### Computed Young's modulus, transverse speed of sound and density for crystals of space group Immm

Using PET-OMAD-S in UPET, we computed the Young's modulus, transverse speed of sound and density of 19 crystals of space group Immm. The table summarizes what came out.

| crystal | Young's modulus (GPa) | transverse speed of sound (km/s) | density (g/cm³) |
|---|---|---|---|
| Zr2Hf3N5 | 373 | 3.612 | 11.3 |
| HfSn3O8 | 183 | 3.022 | 7.5 |
| Ca2CdPd2 | 67 | 2.037 | 6.1 |
| HfTa2V2C5 | 420 | 3.864 | 11.3 |
| ScHf2N3 | 409 | 3.935 | 10.9 |
| HfTa6C7 | 404 | 3.318 | 14.4 |
| Ba3Se2S | 55 | 2.100 | 4.9 |
| La2YS3 | 84 | 2.373 | 5.6 |
| YIn2N3 | 229 | 3.452 | 7.6 |
| Hf2TiC3 | 390 | 3.887 | 10.6 |
| Sc2HfN3 | 414 | 4.785 | 7.7 |
| LaY2Se3 | 67 | 1.988 | 6.3 |
| Sr2CuO3 | 145 | 3.197 | 5.6 |
| ZrTi2C3 | 370 | 5.126 | 5.7 |
| MgPb2S3 | 81 | 2.233 | 6.4 |
| Ba5Se4S | 54 | 2.062 | 5.0 |
| MgPb2TeSe2 | 66 | 1.882 | 7.3 |
| GaBSbAs | 70 | 2.017 | 6.4 |
| SnPb4S5 | 66 | 1.865 | 7.3 |

Of the crystals listed, HfTa6C7 has the highest density (14.4 g/cm³) and Ba3Se2S has the lowest density (4.9 g/cm³). The table shows a positive tendency between Young's modulus and density. A higher Young's modulus mostly comes with a higher density. When Sr2CuO3 and MgPb2TeSe2 are compared, the tendency is reversed: Sr2CuO3 has the higher Young's modulus, 145 GPa against 66 GPa, yet its density is lower, 5.6 g/cm³ against 7.3 g/cm³. A second exception is La2YS3, which has a higher Young's modulus than SnPb4S5 (84 GPa against 66 GPa), yet its density is lower than that of SnPb4S5 (5.6 g/cm³ against 7.3 g/cm³). The mean density is 10.5 g/cm³ among the 7 crystals that contain hafnium and 6.2 g/cm³ among those that do not. Zr2Hf3N5 and ZrTi2C3 are close in Young's modulus, at 373 GPa and 370 GPa, while their density differs noticeably: 11.3 g/cm³ for Zr2Hf3N5, 5.7 g/cm³ for ZrTi2C3.